A table of minimum direct gap, ionisation energy and electron affinity for films with (010) faces

The table below lists the minimum direct gap, ionisation energy and electron affinity of 11 films with (010) faces, all calculated with PBEsol in VASP.

| crystal | crystal structure | film | minimum direct gap (eV) | ionisation energy (eV) | electron affinity (eV) |
|---|---|---|---|---|---|
| SrSiN2(010) | P2_1/c | 10.9 Å | 2.2 | 3.7 | 1.57 |
| RbKCu2O4(010) | Amm2 | 11.7 Å | 0.6 | 3.7 | 3.55 |
| ScGaN2(010) | Pmc2_1 | 11.8 Å | 1.8 | 3.9 | 2.17 |
| LaYO3(010) | P2_1/m | 5.6 Å | 2.7 | 3.9 | 1.32 |
| GeSnTe2(010) | Cm | 6.4 Å | 0.5 | 4.5 | 4.25 |
| Ge4Te2SeS(010) | Cm | 4.0 Å | 0.7 | 4.6 | 4.03 |
| Ge2TeS(010) | Cm | 9.9 Å | 0.7 | 4.7 | 4.16 |
| AgBi2S3Cl(010) | P2_1/m | 9.9 Å | 1.2 | 5.2 | 4.09 |
| Al5As3P2(010) | Cm | 5.9 Å | 0.5 | 5.5 | 5.19 |
| SrSnS3(010) | Pnma | 7.7 Å | 1.1 | 5.5 | 4.42 |
| Mg2Zn3Te5(010) | R3m | 4.4 Å | 2.6 | 5.6 | 3.01 |

On the whole, crystals with a larger minimum direct gap tend to have a smaller electron affinity, although the trend is not without exceptions. A counterexample is SrSnS3(010), whose minimum direct gap (1.1 eV) is larger than that of RbKCu2O4(010) (0.6 eV) but whose electron affinity (4.42 eV) is larger than the value for RbKCu2O4(010) (3.55 eV). Averaged over the 3 crystals that contain germanium, the minimum direct gap is 0.6 eV, whereas the remaining crystals average 1.6 eV.